**Crystals that contain beryllium and their computed volume per atom, density, band gap and formation energy**

I calculated the volume per atom, density, band gap and formation energy of 8 crystals that contain beryllium with LDA, using GPAW, and put the results in the table below.

```json
[
  {"crystal": "MgBePb2As4", "structure": "I-4", "volume per atom (Å³)": 25.02, "density (g/cm³)": 6.2, "band gap (eV)": 0.00, "formation energy (eV/atom)": -0.06},
  {"crystal": "Be2BiI", "structure": "P3m1", "volume per atom (Å³)": 24.37, "density (g/cm³)": 6.0, "band gap (eV)": 0.00, "formation energy (eV/atom)": 0.15},
  {"crystal": "BeGeSb2", "structure": "R3m", "volume per atom (Å³)": 24.18, "density (g/cm³)": 5.6, "band gap (eV)": 0.00, "formation energy (eV/atom)": 0.09},
  {"crystal": "Be2Ge2Pb", "structure": "P4/nmm", "volume per atom (Å³)": 16.26, "density (g/cm³)": 7.6, "band gap (eV)": 0.00, "formation energy (eV/atom)": 0.27},
  {"crystal": "CaBe2Ge2", "structure": "P4/nmm", "volume per atom (Å³)": 15.09, "density (g/cm³)": 4.5, "band gap (eV)": 0.00, "formation energy (eV/atom)": -0.33},
  {"crystal": "ZnBeHgS3", "structure": "P3m1", "volume per atom (Å³)": 18.70, "density (g/cm³)": 5.5, "band gap (eV)": 0.94, "formation energy (eV/atom)": -0.70},
  {"crystal": "Be6Te5Se", "structure": "Cm", "volume per atom (Å³)": 20.53, "density (g/cm³)": 5.2, "band gap (eV)": 1.77, "formation energy (eV/atom)": -0.43},
  {"crystal": "BeO", "structure": "wurtzite", "volume per atom (Å³)": 6.77, "density (g/cm³)": 3.1, "band gap (eV)": 7.74, "formation energy (eV/atom)": -3.05}
]
```

As a rough trend, the entries with a larger band gap have a lower formation energy. One case that doesn't fit is Be6Te5Se compared with ZnBeHgS3. The band gap of Be6Te5Se is 1.77 eV and that of ZnBeHgS3 is 0.94 eV, but the formation energy of Be6Te5Se (-0.43 eV/atom) is higher than the -0.70 eV/atom of ZnBeHgS3.